# Results for crystals that contain cobalt: maximum zone-centre phonon frequency without LO shift, shear modulus and Poisson's ratio

Below are the maximum zone-centre phonon frequency without LO shift, shear modulus and Poisson's ratio of 19 crystals that contain cobalt. All values were calculated with SevenNet-0 in SevenNet 0.13.0.

```json
[
  {"crystal": "VCo2NiSi2", "structure": "Pmc2_1", "max. phonon at Γ, no LO shift (cm⁻¹)": 441, "shear modulus (GPa)": 51.91, "Poisson's ratio": 0.374},
  {"crystal": "Al2Co5", "structure": "R-3m", "max. phonon at Γ, no LO shift (cm⁻¹)": 405, "shear modulus (GPa)": 54.52, "Poisson's ratio": 0.384},
  {"crystal": "Ti3Co3Si2Ge", "structure": "P-62m", "max. phonon at Γ, no LO shift (cm⁻¹)": 361, "shear modulus (GPa)": 53.85, "Poisson's ratio": 0.363},
  {"crystal": "TiNbCo4", "structure": "F-43m", "max. phonon at Γ, no LO shift (cm⁻¹)": 358, "shear modulus (GPa)": 54.69, "Poisson's ratio": 0.372},
  {"crystal": "Al2Co", "structure": "CdI2 type", "max. phonon at Γ, no LO shift (cm⁻¹)": 352, "shear modulus (GPa)": 29.56, "Poisson's ratio": 0.419},
  {"crystal": "FeCo2Ni", "structure": "P4mm", "max. phonon at Γ, no LO shift (cm⁻¹)": 285, "shear modulus (GPa)": 68.26, "Poisson's ratio": 0.326},
  {"crystal": "TaAlCoNi", "structure": "P4mm", "max. phonon at Γ, no LO shift (cm⁻¹)": 280, "shear modulus (GPa)": 51.97, "Poisson's ratio": 0.369},
  {"crystal": "Fe3Co2Pd", "structure": "P-3m1", "max. phonon at Γ, no LO shift (cm⁻¹)": 275, "shear modulus (GPa)": 52.12, "Poisson's ratio": 0.338},
  {"crystal": "Co2Ni3Pd3Ge8", "structure": "Pm", "max. phonon at Γ, no LO shift (cm⁻¹)": 269, "shear modulus (GPa)": 26.43, "Poisson's ratio": 0.405},
  {"crystal": "Nb4Co7Ge6", "structure": "Im-3m", "max. phonon at Γ, no LO shift (cm⁻¹)": 267, "shear modulus (GPa)": 60.53, "Poisson's ratio": 0.362},
  {"crystal": "Co3Ni4Ag", "structure": "P2/m", "max. phonon at Γ, no LO shift (cm⁻¹)": 257, "shear modulus (GPa)": 61.44, "Poisson's ratio": 0.351},
  {"crystal": "Fe2Co3Cu2Pt7", "structure": "P4mm", "max. phonon at Γ, no LO shift (cm⁻¹)": 244, "shear modulus (GPa)": 58.39, "Poisson's ratio": 0.361},
  {"crystal": "Ga2FeCo", "structure": "Pmc2_1", "max. phonon at Γ, no LO shift (cm⁻¹)": 239, "shear modulus (GPa)": 29.79, "Poisson's ratio": 0.370},
  {"crystal": "CoNiW2", "structure": "Pmmm", "max. phonon at Γ, no LO shift (cm⁻¹)": 232, "shear modulus (GPa)": 34.07, "Poisson's ratio": 0.436},
  {"crystal": "Co3Pd2", "structure": "C2/m", "max. phonon at Γ, no LO shift (cm⁻¹)": 219, "shear modulus (GPa)": 38.86, "Poisson's ratio": 0.393},
  {"crystal": "TaCo3Rh3W", "structure": "P-4m2", "max. phonon at Γ, no LO shift (cm⁻¹)": 199, "shear modulus (GPa)": 54.70, "Poisson's ratio": 0.384},
  {"crystal": "Co6PdPt", "structure": "P4/mmm", "max. phonon at Γ, no LO shift (cm⁻¹)": 198, "shear modulus (GPa)": 48.36, "Poisson's ratio": 0.360},
  {"crystal": "CoPt", "structure": "P4/mmm", "max. phonon at Γ, no LO shift (cm⁻¹)": 161, "shear modulus (GPa)": 69.18, "Poisson's ratio": 0.353},
  {"crystal": "Hf2Co", "structure": "antifluorite", "max. phonon at Γ, no LO shift (cm⁻¹)": 107, "shear modulus (GPa)": 10.54, "Poisson's ratio": 0.461}
]
```

A higher shear modulus tended to go with a lower Poisson's ratio. TaCo3Rh3W and Co6PdPt went against this. TaCo3Rh3W had the higher shear modulus, 54.70 GPa against 48.36 GPa, but its Poisson's ratio, 0.384, was higher than the 0.360 of Co6PdPt. The shear modulus ranged from 10.54 GPa for Hf2Co to 69.18 GPa for CoPt.

The calculations gave no answer on whether each of these crystals can be made. Some have been described only on paper.